## Crystals of three elements and their minimum direct gaps

Below you'll find minimum direct gaps for 14 crystals of three elements. These are calculated values. I used VASP 6.6.1 with r2SCAN. Before these runs, the structures were relaxed with a different method, LDA. I didn't calculate the mean atomic mass. It's taken from the formula of each crystal.

\begin{tabular}{lrrr}
\hline
crystal & structure & minimum direct gap (eV) & mean atomic mass (u) \\
\hline
ZnHgSe2 & R3m & 0.337 & 105.98 \\
GaIn2As3 & Imm2 & 0.431 & 87.35 \\
ZrHf3S8 & C2/m & 0.585 & 73.60 \\
ZrWO5 & Amm2 & 0.622 & 50.72 \\
Ba3Sn2As4 & P2\_1/c & 0.978 & 105.46 \\
In2HgTe4 & I-4 & 1.037 & 134.38 \\
BaSnS2 & P2\_1/c & 2.144 & 80.04 \\
GaAlP2 & P3m1 & 2.194 & 39.66 \\
GaIn3O6 & R3 & 2.306 & 51.02 \\
BaTiO3 & Amm2 & 2.725 & 46.64 \\
Sr3Te2O9 & R-3c & 3.040 & 47.29 \\
Ba3CaO8 & R-3 & 3.105 & 48.34 \\
TiSnO4 & I-4m2 & 3.218 & 38.43 \\
Hf4SO7 & P1 & 3.916 & 71.50 \\
\hline
\end{tabular}

Hf4SO7 has the largest minimum direct gap, at 3.916 eV. ZnHgSe2 has the smallest, at 0.337 eV. Mean atomic mass and minimum direct gap tend to go opposite ways. Where the mean atomic mass is higher, the minimum direct gap is usually smaller.

The trend breaks for Hf4SO7 and GaAlP2. Their mean atomic masses are 71.50 u and 39.66 u, their minimum direct gaps 3.916 eV and 2.194 eV. So Hf4SO7 has the higher mean atomic mass but a larger minimum direct gap. The mean atomic mass is almost equal for ZrWO5 (50.72 u) and GaIn3O6 (51.02 u). The minimum direct gap is not. It is 0.622 eV for ZrWO5 and 2.306 eV for GaIn3O6. The mean minimum direct gap is 2.705 eV for the 7 crystals that contain oxygen. For all others it is 1.101 eV.